Here are 10 crystals of three elements with their minimum direct gaps. The values were calculated with HSE06@PBE, using GPAW. The structures were not relaxed with the same method. That step had been done with PBE beforehand. Only the mean atomic mass is not a calculated value here. It is taken from the formula of each crystal.

```
crystal,structure,mean atomic mass (u),minimum direct gap (eV)
Tl6WO6,R-3,115.9,2.62
SnPbO2,Imma,89.5,2.46
ZrHfS4,P2_1/m,66.3,2.12
Hf3Ge3N8,P-6,61.8,2.75
SrSnS3,R3m,60.5,0.92
KTaO3,R-3,53.6,6.52
WGeO5,I4mm,48.1,4.01
Li6I3N,I4/m,43.6,3.73
WP2O8,Pnnm,34.0,3.50
LiNO3,R-3c,13.8,5.52
```

The minimum direct gap ranges from 0.92 eV for SrSnS3 up to 6.52 eV for KTaO3. As a rough guide, the crystals whose minimum direct gap is larger are mostly the ones whose mean atomic mass is lower. The tendency does not hold for Tl6WO6 and SrSnS3. Although Tl6WO6 has a larger minimum direct gap (2.62 eV against 0.92 eV), its mean atomic mass (115.9 u) is higher than that of SrSnS3 (60.5 u).